Calculations with PBEsol, carried out in VASP 6.6.1, provide the mean nearest-neighbour distance and band gap of the 11 crystals that contain sodium listed below.

| crystal | structure | mean nearest-neighbour distance (Å) | band gap (eV) |
|---|---|---|---|
| NaLi5 | P-3m1 | 2.994 | 0.000 |
| NaCuSnN2 | P-4m2 | 2.240 | 0.000 |
| Na3N | P6/mmm | 2.458 | 0.000 |
| Na6BiP | R-3m | 3.020 | 0.000 |
| NaInSe2 | I4/mcm | 2.778 | 1.232 |
| Na2TeH2O | Pm | 1.666 | 1.390 |
| NaScTi2O6 | P4/mmm | 2.046 | 1.401 |
| Na2TiMoO6 | R3 | 1.944 | 1.959 |
| NaLiMoSnO6 | R3 | 1.977 | 2.295 |
| Na2H2SO | Pm | 1.550 | 2.905 |
| K2NaN9 | C2/m | 1.567 | 4.281 |

In general, crystals with a larger band gap have a smaller mean nearest-neighbour distance, although the relation is not strict. The tendency is not followed by NaInSe2 and NaCuSnN2. Here NaInSe2 has the larger band gap, 1.232 eV compared with 0.000 eV, while its mean nearest-neighbour distance of 2.778 Å is larger than the value of 2.240 Å for NaCuSnN2.